The table below lists the distance to the site's neighbours and gap between filled and empty levels of 7 selenium-doped crystals, all calculated with HSE06 in VASP 6.6.1.

| crystal | crystal structure | defect | mean distance to neighbours (Å) | gap between filled and empty levels (eV) |
|---|---|---|---|---|
| InSb | zinc blende | Se-doped, cell of 32 atoms | 2.856 | 0.0 |
| SiC | P6_3mc | Se-doped, cell of 48 atoms | 2.061 | 0.0 |
| CuScO2 | P6_3/mmc | Se-doped, cell of 32 atoms | 2.267 | 3.2 |
| SiN2 | Pa-3 | Se-doped, cell of 24 atoms | 1.968 | 1.5 |
| Ba3SrTa2O9 | P6_3/m | Se-doped, cell of 30 atoms | 2.797 | 3.4 |
| MgTe | R3m | Se-doped, cell of 42 atoms | 2.617 | 3.3 |
| Mg3BN3 | P6_3/mmc | Se-doped, cell of 56 atoms | 2.430 | 0.0 |

Comparing distance to the site's neighbours and gap between filled and empty levels in this table, no clear relation between the two appears.